This table gives Poisson's ratio and Young's modulus for 12 crystals of space group P-43m, all values calculated with PBEsol in VASP.

\begin{tabular}{lrr}
\hline
crystal & Poisson's ratio & Young's modulus (GPa) \\
\hline
B4AsP3 & 0.1406 & 349 \\
Li4Zn4AsP3 & 0.1942 & 125 \\
Be4SO3 & 0.2231 & 278 \\
Si4GeC3 & 0.2311 & 262 \\
ZrTi3Ni4Sn4 & 0.2688 & 189 \\
Ga4As3N & 0.2780 & 112 \\
Al4As3N & 0.2833 & 118 \\
MnBe3Se4 & 0.3010 & 86 \\
In4As3N & 0.3332 & 67 \\
Mg3Ag2S4 & 0.3673 & 46 \\
W3SiC4 & 0.3740 & 195 \\
Zn3CdO4 & 0.3913 & 87 \\
\hline
\end{tabular}

In most cases the Young's modulus is lower where the Poisson's ratio is higher. The tendency does not hold for W3SiC4 and Ga4As3N: the Poisson's ratio of W3SiC4 is higher (0.3740 against 0.2780), while its Young's modulus is higher (195 GPa against 112 GPa). Along Al4As3N 118 GPa, Ga4As3N 112 GPa, In4As3N 67 GPa, with one element descending its group, the Young's modulus drops at every step. Mg3Ag2S4 has the lowest Young's modulus (46 GPa), and B4AsP3 the highest (349 GPa).